The surface energy and maximum atomic spin moment of 9 films that contain tellurium were obtained from PBEsol calculations run in the unnamed code, and the results are tabulated here.

\begin{tabular}{lrrrr}
\hline
crystal & crystal structure & film & surface energy (J/m²) & max. spin moment of an atom (μB) \\
\hline
MnCoTeC(100) & Pmn2\_1 & 7.4 Å & 1.136 & 2.479 \\
Mn2TeSe(11-20) & R3m & 8.5 Å & 0.389 & 4.187 \\
FeCoTe2(100) & Imm2 & 7.9 Å & 0.788 & 1.918 \\
CrTe(11-20) & NiAs type & 8.1 Å & 0.675 & 3.381 \\
FeSbTe(001) & P2\_1/c & 17.6 Å & 0.928 & 1.320 \\
CrIn2TeO8(010) & Cmmm & 10.3 Å & 0.567 & 1.860 \\
Cr3Te4(110) & C2/m & 11.2 Å & 0.636 & 3.238 \\
Mn3Cd2Te5(11-20) & R3m & 4.5 Å & 0.303 & 4.273 \\
Cr2Te3(11-20) & R-3 & 13.5 Å & 0.682 & 3.075 \\
\hline
\end{tabular}

Crystals with a higher surface energy mostly had a smaller maximum atomic spin moment. Cr2Te3(11-20) and CrIn2TeO8(010) went against this. With a surface energy of 0.682 J/m², Cr2Te3(11-20) exceeded CrIn2TeO8(010), at 0.567 J/m², yet the maximum atomic spin moment of Cr2Te3(11-20) was 3.075 μB and thus larger than the 1.860 μB of CrIn2TeO8(010). A mean maximum atomic spin moment of 3.646 μB was found for the 3 crystals that contain manganese, compared with 2.465 μB for the remaining ones. No crystal in the table had a maximum atomic spin moment above that of Mn3Cd2Te5(11-20), which was 4.273 μB, or below that of FeSbTe(001), which was 1.320 μB.